Calculated mean nearest-neighbour distance and density are tabulated for 14 crystals that contain germanium. Calculations were done with SevenNet-l3i5 in SevenNet 0.13.0. The mean atomic mass is given by the chemical formula alone and was not calculated.

| crystal | structure | mean nearest-neighbour distance (Å) | density (g/cm³) | mean atomic mass (u) |
|---|---|---|---|---|
| MnPtGe | P6_3/mmc | 2.6077 | 11.7 | 107.55 |
| CrCo2Ge | Heusler | 2.4843 | 8.5 | 60.62 |
| TiNbGe4 | F222 | 2.6659 | 7.3 | 71.88 |
| HfSiGeSnO8 | I-4 | 1.7957 | 7.0 | 43.83 |
| MgIn2GeO6 | R3 | 1.9951 | 6.1 | 42.26 |
| CdGeH2O4 | Pm | 1.4138 | 5.6 | 31.38 |
| NbSi2Ge2C | P3m1 | 2.2232 | 5.2 | 51.06 |
| ZnGeAs2 | R3m | 2.4544 | 5.0 | 71.96 |
| SiGe5 | I-4m2 | 2.4559 | 4.7 | 65.21 |
| Ge4Se5S3 | C2 | 2.3186 | 3.9 | 65.13 |
| GeO2 | P4_32_12 | 1.7626 | 3.7 | 34.88 |
| Si6Ge5C | P1 | 2.2022 | 3.6 | 45.31 |
| Ca3GeN | Pm-3m | 2.6125 | 3.1 | 41.37 |
| GeO2 | Ima2 | 1.7558 | 2.9 | 34.88 |

Of all entries, TiNbGe4 has the largest mean nearest-neighbour distance (2.6659 Å) and CdGeH2O4 the smallest (1.4138 Å). Where the mean atomic mass is higher, the mean nearest-neighbour distance is usually larger as well. Compare Ge4Se5S3 (mean atomic mass 65.13 u, mean nearest-neighbour distance 2.3186 Å) with Ca3GeN (mean atomic mass 41.37 u, mean nearest-neighbour distance 2.6125 Å). Ge4Se5S3 has the higher mean atomic mass, yet the smaller mean nearest-neighbour distance.